This table covers 7 crystals of four elements. Their formation energy and effective hole mass were obtained from calculations with LDA in CP2K 2026.2.

```
crystal     structure  formation energy (eV/atom)  hole mass (mₑ)
Al4InSbAs4       Imm2                     −0.3597             0.2
MgCdSn2P4         I-4                     −0.1751             0.2
AlGa3In2P6         C2                     −0.3812             0.2
Al4SbAsP2          Cm                     −0.4556             0.3
Al4SbAs2P         R3m                     −0.4155             0.3
MgCdSeS            Cm                     −0.9443             0.4
LaYGa2O6          R32                     −2.9772             1.6
```

Crystals with a larger effective hole mass generally have a lower formation energy. Of the entries, 4 contain phosphorus. Their formation energy averages −0.3569 eV/atom, against −1.4271 eV/atom for the others.

Such calculations leave open whether each of these crystals can be synthesized. Some of them have been described only theoretically.